### Lattice parameter c and volume per atom of crystals of space group R3c that contain oxygen

I calculated the lattice parameter c and volume per atom of 8 crystals of space group R3c that contain oxygen with rigid-ion Morse, running LAMMPS 22 Jul 2025, and set out the values in the table below. Note that only the mean atomic mass is not calculated here: it is determined by the formula.

| crystal | c (Å) | volume per atom (Å³) | mean atomic mass (u) |
|---|---|---|---|
| ZnSiO3 | 12.92 | 8.852 | 28 |
| ZnGeO3 | 13.25 | 9.447 | 37 |
| TiMnO3 | 13.49 | 10.752 | 30 |
| TiZnO3 | 13.68 | 10.114 | 32 |
| NiSnO3 | 14.20 | 11.069 | 45 |
| ZnSnO3 | 14.20 | 11.027 | 46 |
| MgSnO3 | 14.21 | 11.225 | 38 |
| ZrZnO3 | 14.45 | 11.540 | 41 |

There is a tendency, though not a strict one, for the lattice parameter c to increase with the volume per atom. Consider TiMnO3 and TiZnO3. The volume per atom is 10.752 Å³ for TiMnO3 and 10.114 Å³ for TiZnO3, so TiMnO3 has the larger volume per atom. Its lattice parameter c, however, is smaller: 13.49 Å, as against 13.68 Å. No crystal in the table exceeds ZrZnO3 in volume per atom (11.540 Å³), and none falls below ZnSiO3 (8.852 Å³).